These are calculated values, not measured ones: density, mean nearest-neighbour distance and formation energy for 10 crystals that contain niobium, computed with PBE using Quantum ESPRESSO.

```
crystal    structure  density (g/cm³)  mean nearest-neighbour distance (Å)  formation energy (eV/atom)
NbMo2      CdI2 type              9.6                               2.7635                     −0.0810
NbV2Al          Ama2              6.1                               2.5132                     −0.1293
Nb5VSn2        P-4m2              8.6                               2.6903                     −0.1356
TiNbAlMo       F-43m              6.6                               2.7763                     −0.2361
Nb2CN           Pmm2              7.8                               2.2430                     −0.7127
Nb2CN           Amm2              7.8                               2.2362                     −0.7176
Nb2CN           C2/m              7.9                               2.1871                     −0.8357
TaNb5N6           Cm              9.4                               2.2062                     −1.1342
SrNb2PbO6     P4/mmm              7.1                               2.1979                     −2.3871
SrSc2NbO6        R32              4.6                               2.0144                     −2.8854
```

There is a tendency for the formation energy to be higher where the mean nearest-neighbour distance is larger. The trend breaks for TiNbAlMo and NbV2Al. Although TiNbAlMo has the larger mean nearest-neighbour distance of the two (2.7763 Å and 2.5132 Å), its formation energy is lower, at −0.2361 eV/atom against −0.1293 eV/atom.